Using PET-OMat-S calculations run in UPET, the elastic constant C44 and volume per atom were determined for 9 crystals of two elements. The results are shown below. Of the quantities in the table, the mean atomic mass is the one that follows from the formula rather than from a calculation.

| crystal | C44 (GPa) | mean atomic mass (u) | volume per atom (Å³) |
|---|---|---|---|
| Fe2Ni (I4/mmm) | 77 | 57 | 11.396 |
| MgSe (rock salt) | 43 | 52 | 20.879 |
| LuHg (CsCl type) | 40 | 188 | 24.231 |
| LaMg (CsCl type) | 32 | 82 | 31.265 |
| MgAl4 (R-3m) | 31 | 26 | 17.566 |
| Li3In (Fm-3m) | 24 | 34 | 18.246 |
| ZnAl4 (R-3m) | 23 | 35 | 16.218 |
| AgAu4 (R-3m) | 10 | 179 | 17.898 |
| Ga12Mo (Im-3) | 6 | 72 | 17.643 |

Of the crystals listed, Fe2Ni has the highest elastic constant C44 (77 GPa), while the lowest elastic constant C44 belongs to Ga12Mo (6 GPa). Within this set, the volume per atom of a crystal gives little indication of its elastic constant C44.